Listed below are 11 films with (10-11) faces and their surface energy and work function, each computed in GPAW 26.7.0 with r2SCAN.

```
crystal         crystal structure    film  surface energy (J/m²)  work function (eV)
ZrB2(10-11)                P6/mmm   8.6 Å                    2.9               4.172
Ba2N(10-11)                  R-3m  16.8 Å                    0.3               2.037
AlB2(10-11)                P6/mmm   6.1 Å                    1.7               4.553
In(10-11)                    R-3m   8.6 Å                    0.3               3.965
MoB2(10-11)                P6/mmm   6.1 Å                    1.1               4.741
Hf2SeN2(10-11)              P-3m1   5.6 Å                    2.1               3.228
BaSi2(10-11)            CdI2 type  11.6 Å                    0.5               2.974
RhPb(10-11)                P6/mmm  12.1 Å                    1.1               4.183
Al(10-11)                    R-3m   5.8 Å                    0.8               4.271
Sc(10-11)                     hcp   5.0 Å                    1.2               3.360
Y2C(10-11)                   R-3m  12.2 Å                    1.2               2.854
```

The work functions and surface energies in the table show no consistent connection.